## Table of density of states near the Fermi level and work function for films with (100) faces

The calculations covered 9 films with (100) faces. They were done in VASP 6.6.1 with rev-vdW-DF2. The table records the density of states near the Fermi level and work function for each. The geometries came from an earlier relaxation with PBEsol.

| crystal | crystal structure | film | DOS within 0.2 eV of the Fermi level (states/eV per atom) | work function (eV) |
|---|---|---|---|---|
| VMnO4(100) | Cmmm | 12.6 Å | 0.5 | 6.52 |
| HfSi(100) | Pnma | 10.2 Å | 0.6 | 3.15 |
| LaMnSi(100) | P4/nmm | 10.0 Å | 0.8 | 3.11 |
| TiGaSb(100) | Fdd2 | 7.9 Å | 0.8 | 4.35 |
| TiGe2(100) | Fddd | 6.2 Å | 0.9 | 4.24 |
| ZrCo2Si2(100) | I4/mmm | 3.7 Å | 0.9 | 4.80 |
| Ti2W3(100) | C2/m | 19.3 Å | 1.1 | 4.58 |
| CeNi2B2C(100) | I4/mmm | 5.4 Å | 1.3 | 4.09 |
| TiNb(100) | Cmmm | 8.1 Å | 1.3 | 3.75 |

No clear pattern connected work function with density of states near the Fermi level among these crystals.